I calculated the Young's modulus, volume per atom and bulk modulus of 10 crystals of space group Cmmm with MACE-MPA-0. The program used was MACE 0.3.16. The results are collected in the table.

```
crystal    Young's modulus (GPa)  volume per atom (Å³)  bulk modulus (GPa)
ZrTiW12                   303.40                  16.4               291.9
TiSnO4                    241.19                  11.6               187.2
ScNbO4                    210.94                  12.3               173.2
NbIr2RuO8                 175.79                  11.4               237.6
FeIr2Sn3                  168.89                  19.3               137.1
TaAlCu                    150.38                  15.0               147.3
RuPbO4                    121.70                  13.2               105.7
TaNb3S8                   116.97                  20.4                96.0
MgPdF4                     84.79                  13.0                91.0
LaGaInPd                   75.88                  23.5                68.0
```

The highest Young's modulus in the table belongs to ZrTiW12 (303.40 GPa). The lowest Young's modulus belongs to LaGaInPd (75.88 GPa). Crystals with a higher bulk modulus tend to have a higher Young's modulus as well. This is a general trend and not a strict rule. Comparing NbIr2RuO8 and TiSnO4 shows an exception. The bulk modulus is higher for NbIr2RuO8 (237.6 GPa) than for TiSnO4 (187.2 GPa). The Young's modulus, however, is lower for NbIr2RuO8 (175.79 GPa) than for TiSnO4 (241.19 GPa).